Worked example: lattice parameter b and Poisson's ratio of crystals of space group Immm that contain nitrogen

For this exercise we take 10 crystals of space group Immm that contain nitrogen and tabulate their lattice parameter b and Poisson's ratio. Every value was calculated with PET-OMat-S, using UPET.

| crystal | b (Å) | Poisson's ratio |
|---|---|---|
| Hf3C2N | 4.6061 | 0.2087 |
| ScZr2N3 | 4.5623 | 0.2245 |
| Hf3CN2 | 4.5683 | 0.2367 |
| HfTi4N5 | 4.3233 | 0.2591 |
| Hf3Ti2N5 | 4.4464 | 0.2625 |
| Zr3Ti4N7 | 4.4269 | 0.2706 |
| ZrHf4N5 | 4.5467 | 0.2728 |
| Zr2Ti2VN5 | 4.3963 | 0.2729 |
| NbCr4N5 | 4.2072 | 0.2799 |
| Ti2MoN3 | 4.2619 | 0.3241 |

At one end of the range of Poisson's ratios stands Ti2MoN3, with 0.3241. At the other end is Hf3C2N, with 0.2087. As a general tendency, where the lattice parameter b is larger, the Poisson's ratio is lower. Compare ZrHf4N5 with HfTi4N5. The lattice parameter b of ZrHf4N5 is larger (4.5467 Å against 4.3233 Å), while its Poisson's ratio is higher (0.2728 against 0.2591). Compare ScZr2N3 and ZrHf4N5. Their lattice parameters b are nearly equal (4.5623 Å and 4.5467 Å), whereas the Poisson's ratio is 0.2245 for the one and 0.2728 for the other. The 5 crystals that contain titanium have a mean Poisson's ratio of 0.2778, while the others average 0.2445.